The table below lists mean nearest-neighbour distance and maximum zone-centre phonon frequency without LO shift for 18 crystals of space group Pmm2, calculated with r2SCAN in the unnamed plane-wave code.

```json
[
  {"crystal": "Ba2TaBiO6", "mean nearest-neighbour distance (Å)": 2.127, "max. phonon at Γ, no LO shift (cm⁻¹)": 786},
  {"crystal": "ZrTiPb2O6", "mean nearest-neighbour distance (Å)": 2.032, "max. phonon at Γ, no LO shift (cm⁻¹)": 729},
  {"crystal": "Si7C", "mean nearest-neighbour distance (Å)": 2.138, "max. phonon at Γ, no LO shift (cm⁻¹)": 701},
  {"crystal": "BaTi2PbO6", "mean nearest-neighbour distance (Å)": 2.030, "max. phonon at Γ, no LO shift (cm⁻¹)": 688},
  {"crystal": "NbVN2", "mean nearest-neighbour distance (Å)": 2.129, "max. phonon at Γ, no LO shift (cm⁻¹)": 628},
  {"crystal": "InBAsP", "mean nearest-neighbour distance (Å)": 2.215, "max. phonon at Γ, no LO shift (cm⁻¹)": 613},
  {"crystal": "TaWN2", "mean nearest-neighbour distance (Å)": 2.201, "max. phonon at Γ, no LO shift (cm⁻¹)": 603},
  {"crystal": "SiGe7", "mean nearest-neighbour distance (Å)": 2.429, "max. phonon at Γ, no LO shift (cm⁻¹)": 395},
  {"crystal": "Ga4SbAs2P", "mean nearest-neighbour distance (Å)": 2.435, "max. phonon at Γ, no LO shift (cm⁻¹)": 354},
  {"crystal": "Ga6Sb5P", "mean nearest-neighbour distance (Å)": 2.557, "max. phonon at Γ, no LO shift (cm⁻¹)": 338},
  {"crystal": "Al3InSb4", "mean nearest-neighbour distance (Å)": 2.691, "max. phonon at Γ, no LO shift (cm⁻¹)": 330},
  {"crystal": "AlGa2InSb4", "mean nearest-neighbour distance (Å)": 2.689, "max. phonon at Γ, no LO shift (cm⁻¹)": 325},
  {"crystal": "In3As2P", "mean nearest-neighbour distance (Å)": 2.598, "max. phonon at Γ, no LO shift (cm⁻¹)": 321},
  {"crystal": "Ge7Sn", "mean nearest-neighbour distance (Å)": 2.481, "max. phonon at Γ, no LO shift (cm⁻¹)": 284},
  {"crystal": "ZnHgSeS", "mean nearest-neighbour distance (Å)": 2.439, "max. phonon at Γ, no LO shift (cm⁻¹)": 265},
  {"crystal": "Ge2SnPb", "mean nearest-neighbour distance (Å)": 2.627, "max. phonon at Γ, no LO shift (cm⁻¹)": 225},
  {"crystal": "PtIrWMo", "mean nearest-neighbour distance (Å)": 2.733, "max. phonon at Γ, no LO shift (cm⁻¹)": 208},
  {"crystal": "Zn3CdTe4", "mean nearest-neighbour distance (Å)": 2.672, "max. phonon at Γ, no LO shift (cm⁻¹)": 184}
]
```

At the top of the mean nearest-neighbour distance range is PtIrWMo with 2.733 Å. At the bottom is BaTi2PbO6 with 2.030 Å. In most pairs of crystals, the one with the larger mean nearest-neighbour distance has the lower maximum zone-centre phonon frequency without LO shift. An exception: Al3InSb4 has a mean nearest-neighbour distance of 2.691 Å against 2.439 Å for ZnHgSeS, so the larger value, but a maximum zone-centre phonon frequency without LO shift of 330 cm⁻¹ against 265 cm⁻¹, which is higher.